The table lists the work function, density of states near the Fermi level and surface energy of 8 films with (110) faces that contain gold, calculated with PBEsol in the unnamed code.

| crystal | crystal structure | film | work function (eV) | DOS within 0.2 eV of the Fermi level (states/eV per atom) | surface energy (J/m²) |
|---|---|---|---|---|---|
| Hf2Au(110) | I4/mmm | 4.5 Å | 4.021 | 1.587 | 2.02 |
| TiAu(110) | Pmma | 4.9 Å | 4.705 | 1.306 | 1.67 |
| Nb8Au(110) | I4/mmm | 20.5 Å | 4.646 | 1.018 | 2.74 |
| Al3Ni2Au3(110) | P4mm | 4.6 Å | 4.718 | 0.564 | 1.09 |
| Cu2AuSn3(110) | C2/m | 4.1 Å | 4.383 | 0.486 | 0.84 |
| LiGaAu(110) | half-Heusler | 14.9 Å | 3.358 | 0.425 | 0.70 |
| In2CuAu3(110) | P4mm | 7.5 Å | 4.569 | 0.402 | 0.61 |
| Au(110) | fcc | 13.0 Å | 5.063 | 0.291 | 1.24 |

The highest surface energy in the table belongs to Nb8Au(110) (2.74 J/m²), the lowest to In2CuAu3(110) (0.61 J/m²). The density of states near the Fermi level mostly follows the surface energy. A crystal whose surface energy is higher usually also has a higher density of states near the Fermi level. Compare Au(110) and Cu2AuSn3(110): the surface energy of Au(110) is higher (1.24 J/m² against 0.84 J/m²), while its density of states near the Fermi level of 0.291 states/eV per atom is lower than the 0.486 states/eV per atom of Cu2AuSn3(110).